# Computed ionisation energy, electron affinity and minimum direct gap, sheets that contain hafnium

This table holds the ionisation energy, electron affinity and minimum direct gap of 9 sheets that contain hafnium, calculated with LDA in SIESTA. Structure relaxation was done earlier, with PBE+D3(BJ).

<table>
<tr><th>crystal</th><th>form</th><th>ionisation energy (eV)</th><th>electron affinity (eV)</th><th>minimum direct gap (eV)</th></tr>
<tr><td>HfSe2</td><td>turned 180°, Se over Hf</td><td>6.39</td><td>5.951</td><td>0.974</td></tr>
<tr><td>Hf4TiS10</td><td>single layer</td><td>6.39</td><td>5.841</td><td>0.544</td></tr>
<tr><td>Zr2HfTiS8</td><td>single layer</td><td>6.36</td><td>5.693</td><td>1.022</td></tr>
<tr><td>HfS2</td><td>5 layers</td><td>6.31</td><td>5.468</td><td>1.685</td></tr>
<tr><td>HfSn2Se6</td><td>single layer</td><td>6.08</td><td>5.859</td><td>0.750</td></tr>
<tr><td>ZrHfSnSe6</td><td>single layer</td><td>6.03</td><td>5.687</td><td>0.843</td></tr>
<tr><td>ZrHfSeS5</td><td>single layer</td><td>5.83</td><td>5.069</td><td>0.852</td></tr>
<tr><td>Zr2HfSe6</td><td>2 layers</td><td>5.70</td><td>5.437</td><td>1.075</td></tr>
<tr><td>ZrHf3Se8</td><td>2 layers</td><td>5.70</td><td>5.388</td><td>0.309</td></tr>
</table>

Sorting by ionisation energy roughly sorts by electron affinity too, since higher ionisation energies tend to come with larger electron affinities. An exception is Zr2HfTiS8: its ionisation energy is higher than that of HfSn2Se6 (6.36 eV against 6.08 eV), yet its electron affinity is smaller (5.693 eV against 5.859 eV). Averaged over the 6 crystals that contain selenium, the ionisation energy is 5.96 eV. For the rest it is 6.35 eV.